The mean nearest-neighbour distance and surface energy below were calculated for 7 films with (010) faces with PET-OMAD-S, using UPET.

```
crystal	crystal structure	film	mean nearest-neighbour distance (Å)	surface energy (J/m²)
Ca2In(010)	Pnma	5.3 Å	3.226	0.5
HfWO4(010)	Cmmm	13.9 Å	1.995	1.0
FeNiB2(010)	Pmn2_1	10.4 Å	1.932	2.7
TaNbO5(010)	P2_1/m	5.7 Å	1.869	0.7
Li2O(010)	Pnma	7.7 Å	1.874	0.8
ScOF(010)	P2_1/c	7.7 Å	1.995	2.0
Y2Si2O7(010)	P2_1/c	5.4 Å	1.732	1.1
```

Of all entries, FeNiB2(010) has the highest surface energy (2.7 J/m²) and Ca2In(010) the lowest (0.5 J/m²). Sorting by surface energy leaves the mean nearest-neighbour distance without a clear pattern.